## Crystals of space group Imm2: formation energy and mean nearest-neighbour distance

Below are the formation energy and mean nearest-neighbour distance of 10 crystals of space group Imm2. All values were calculated with LDA, using CP2K 2026.2.

```
crystal      formation energy (eV/atom)  mean nearest-neighbour distance (Å)
AlB7N8                            −1.30                                 1.47
Mg2Cd3O5                          −1.72                                 2.04
GaInBP3                           −0.09                                 2.22
Zn7SeS6                           −0.90                                 2.31
Al3SbP2                           −0.45                                 2.39
Si2Ge3Sn                           0.05                                 2.40
In3SbAsP                          −0.15                                 2.62
Hg5Te2Se2S                        −0.18                                 2.65
Sc2GeTe2Se2                       −1.02                                 2.66
Mg5ZnCdSe7                        −0.98                                 2.69
```

The formation energy ranges from −1.72 eV/atom for Mg2Cd3O5 to 0.05 eV/atom for Si2Ge3Sn. For these crystals, the mean nearest-neighbour distance gives no clear indication of the formation energy.